## Formation energy and density for a set of crystals of two elements

For 12 crystals of two elements, the table gives the formation energy and density. The calculations used SCAN as implemented in VASP 6.6.1.

```
crystal	structure	formation energy (eV/atom)	density (g/cm³)
NiC	Cmcm	0.5950	7.3
Ge3Sn	P3m1	0.0764	5.4
ZrN	NiAs type	-1.9610	7.3
SnS2	Fd-3m	-0.4686	4.3
PdSn4	Ccce	-0.2029	8.1
TaRh	P4/nmm	-0.4687	14.9
LaH3	Fm-3m	-0.6983	5.5
VB2	P6/mmm	-0.7341	5.2
WAs2	I4/mcm	0.1803	11.2
TiAl	WC type	-0.2960	3.8
Si5C3	Cmm2	0.4993	3.0
InSb	wurtzite	-0.1700	5.7
```

No clear relation between the density and the formation energy is apparent in these data. The formation energy is highest for NiC and lowest for ZrN.